Values of lattice parameter a and density for 8 crystals of space group P-6 that contain tin are given below. They were calculated with GPAW at the PBEsol level.

| crystal | a (Å) | density (g/cm³) |
|---|---|---|
| Si3Sn3P8 | 10.15 | 3.31 |
| Sc6SiSnB | 7.49 | 4.07 |
| Ti6SiSnB | 6.90 | 5.37 |
| Ge3Sn3N8 | 8.41 | 5.72 |
| Zr6SiSnB | 7.43 | 6.80 |
| Cr6SiSnB | 6.45 | 7.32 |
| Fe6SiGeSn | 6.57 | 8.05 |
| Hf6SiSnB | 7.37 | 12.24 |

The largest lattice parameter a is found for Si3Sn3P8, with 10.15 Å. The smallest is found for Cr6SiSnB, with 6.45 Å. In most cases, the crystal with the larger lattice parameter a has the lower density. Compare Zr6SiSnB with Ti6SiSnB. The lattice parameter a is 7.43 Å for Zr6SiSnB and 6.90 Å for Ti6SiSnB. The density is 6.80 g/cm³ for Zr6SiSnB and 5.37 g/cm³ for Ti6SiSnB, so Zr6SiSnB has the higher density despite its larger lattice parameter a. Hf6SiSnB is another exception. It has the larger lattice parameter a (7.37 Å against 6.45 Å for Cr6SiSnB), but its density is higher: 12.24 g/cm³ against 7.32 g/cm³.